For this table I ran VASP 6.6.1 with PBEsol on 12 hydrogen interstitials and took their maximum shift of a host atom and defect formation energy from the output.

```
crystal     crystal structure                                                                     defect  max. shift of a host atom (Å)  defect formation energy (eV)
Al                        hcp                                           H interstitial, cell of 49 atoms                          0.054                           0.6
VMoN2                   P-3m1                                           H interstitial, cell of 37 atoms                          0.058                           1.9
AlTc2                  I4/mmm                                           H interstitial, cell of 28 atoms                          0.062                           0.5
NiB                      Cmcm                                           H interstitial, cell of 25 atoms                          0.063                           1.4
Yb                        fcc                                           H interstitial, cell of 28 atoms                          0.094                          -0.8
Ca2ZnN2                I4/mmm                                           H interstitial, cell of 26 atoms                          0.211                           0.1
Cr2FeS4                spinel                                           H interstitial, cell of 29 atoms                          0.280                           0.3
CuH                  wurtzite                                           H interstitial, cell of 49 atoms                          0.376                           1.2
MgZnCdS3                 P3m1                                           H interstitial, cell of 25 atoms                          0.564                           1.9
Ga3InB2P6                P3m1                                           H interstitial, cell of 37 atoms                          0.669                           0.0
Al3BN4                  P-42m  H interstitial, +2.4% biaxial strain in the (001) plane, cell of 33 atoms                          0.693                           1.2
Al2Ga3AsP4                 Cm                                           H interstitial, cell of 31 atoms                          0.932                           1.7
```

The maximum shift of a host atom ranges from 0.054 Å for the H interstitial in Al up to 0.932 Å for the H interstitial in Al2Ga3AsP4. I can't find any clear relation between maximum shift of a host atom and defect formation energy in this table.

These are neutral defects, with energies referred to the pure elements for the atoms added or removed.